Table of maximum atomic spin moments for crystals of space group P2/m that contain copper

For 7 crystals of space group P2/m that contain copper, this entry gives maximum atomic spin moments as obtained from PBE calculations in FLEUR MaX-R8.1. The crystal structures had been relaxed with PBEsol before these calculations. Only the formula is needed for the mean atomic mass, which is therefore not a result of the calculations.

```
crystal     mean atomic mass (u)  max. spin moment of an atom (μB)
CoNi2Cu                     60.0                             1.673
Co2NiCu                     60.0                             1.666
Co4NiCu2Ru                  65.3                             1.733
Co4NiCu2Ir                  76.7                             1.768
Co2CuAg3                    84.2                             1.746
Co2CuPt                     94.1                             1.831
CoCuPt2                    128.2                             1.884
```

In most cases, a crystal whose mean atomic mass is higher also has a larger maximum atomic spin moment. Against the trend, Co2CuAg3 combines a higher mean atomic mass than Co4NiCu2Ir (84.2 u versus 76.7 u) with a smaller maximum atomic spin moment (1.746 μB versus 1.768 μB).